The table lists maximum zone-centre phonon frequency without LO shift and elastic constant C44 for 17 crystals that contain strontium, all calculated with MACE-MPA-0 in MACE 0.3.16.

| crystal | structure | max. phonon at Γ, no LO shift (cm⁻¹) | C44 (GPa) |
|---|---|---|---|
| SrHfSe3 | cubic perovskite | 204 | 19.6 |
| SrAl2InAs | P3m1 | 219 | 0.4 |
| NaSrGa6 | P4/mmm | 220 | 24.6 |
| SrZrNi2Sb2 | R3m | 223 | 38.2 |
| SrZnS2 | R-3m | 276 | 16.8 |
| SrZrTeO2 | P4/mmm | 285 | 12.2 |
| SrSi2 | P6/mmm | 289 | 37.6 |
| SrZrPd4Si4 | P4mm | 357 | 37.8 |
| Ba2SrNb3O9 | P-3m1 | 575 | 87.4 |
| Sr2ZrNbO6 | P4/m | 621 | 65.7 |
| Sr3TiNb2O9 | P-3m1 | 663 | 97.9 |
| Sr3Ti2RuO9 | P4/mmm | 689 | 76.7 |
| Sr2TiNbO6 | Fm-3m | 729 | 78.5 |
| BaSr2Sn3O9 | P-3m1 | 735 | 84.0 |
| BaSrHfVO6 | F-43m | 756 | 82.2 |
| Ba2SrZr3O9 | P4/mmm | 775 | 73.4 |
| SrNbCrPbO6 | F-43m | 787 | 81.2 |

SrNbCrPbO6 shows the highest maximum zone-centre phonon frequency without LO shift here (787 cm⁻¹), SrHfSe3 the lowest (204 cm⁻¹). As a rule, a higher elastic constant C44 goes with a higher maximum zone-centre phonon frequency without LO shift in this table. Against the trend, the maximum zone-centre phonon frequency without LO shift of Ba2SrNb3O9 (575 cm⁻¹) is lower than that of Ba2SrZr3O9 (775 cm⁻¹), even though the elastic constant C44 of Ba2SrNb3O9 is higher, 87.4 GPa against 73.4 GPa. Comparing Sr3TiNb2O9 with SrNbCrPbO6 gives a further exception: the elastic constant C44 is higher for Sr3TiNb2O9 (97.9 GPa) than for SrNbCrPbO6 (81.2 GPa), but the maximum zone-centre phonon frequency without LO shift is lower for Sr3TiNb2O9 (663 cm⁻¹) than for SrNbCrPbO6 (787 cm⁻¹). A mean maximum zone-centre phonon frequency without LO shift of 662 cm⁻¹ belongs to the 10 crystals that contain oxygen. For the remaining crystals it is 255 cm⁻¹.

Caution: some of these crystals exist only on paper, and calculations like these cannot tell whether all of them can be made.